**The density of states near the Fermi level and Fermi velocity of crystals of two elements as calculated**

I used VASP with RPBE to calculate the density of states near the Fermi level and Fermi velocity of 19 crystals of two elements. The table collects the results. The structures used here were relaxed beforehand with PBEsol. The column with the mean atomic mass is taken from the formula, not from the calculations.

| crystal | structure | DOS within 0.2 eV of the Fermi level (states/eV per atom) | mean atomic mass (u) | mean Fermi velocity (×10⁵ m/s) |
|---|---|---|---|---|
| TaW | Cmmm | 0.720 | 182.39 | 6.543 |
| AgPt3 | Cu3Au type | 0.904 | 173.28 | 4.315 |
| CuAu3 | Cu3Au type | 0.316 | 163.61 | 8.376 |
| AlPt3 | Cu3Au type | 0.661 | 153.06 | 3.873 |
| ZnAu | NiAs type | 0.259 | 131.18 | 10.578 |
| Ta2F | Fmmm | 0.591 | 126.97 | 5.080 |
| Zr3Hf | P-6m2 | 0.950 | 113.04 | 3.119 |
| RhRu | WC type | 1.086 | 101.99 | 4.663 |
| Al2Au | antifluorite | 0.303 | 83.64 | 10.889 |
| HfTi3 | Imm2 | 1.033 | 80.52 | 2.683 |
| Mo2N | R-3m | 0.563 | 68.64 | 4.117 |
| TiGa3 | I4/mmm | 0.361 | 64.26 | 5.508 |
| ZnCu3 | Pmmm | 0.304 | 64.00 | 9.398 |
| MoP | WC type | 0.385 | 63.46 | 6.239 |
| ZnNi | P4/mmm | 0.295 | 62.04 | 7.295 |
| MnCu3 | Pmmm | 0.544 | 61.39 | 4.792 |
| ScAl | CsCl type | 0.391 | 35.97 | 4.600 |
| NbH2 | fluorite | 0.325 | 31.64 | 5.507 |
| Li3As | Cu3Au type | 0.459 | 23.94 | 4.734 |

The density of states near the Fermi level ranges from 0.259 states/eV per atom for ZnAu to 1.086 states/eV per atom for RhRu. Where the Fermi velocity is higher, the density of states near the Fermi level tends to be lower. I note TaW and ScAl as one departure from the rule. The Fermi velocity of TaW (6.543 ×10⁵ m/s) is higher than that of ScAl (4.600 ×10⁵ m/s), and still its density of states near the Fermi level, 0.720 states/eV per atom, is higher than 0.391 states/eV per atom. In Fermi velocity, RhRu and ScAl are almost equal, at 4.663 ×10⁵ m/s and 4.600 ×10⁵ m/s. In density of states near the Fermi level they are not, at 1.086 states/eV per atom and 0.391 states/eV per atom.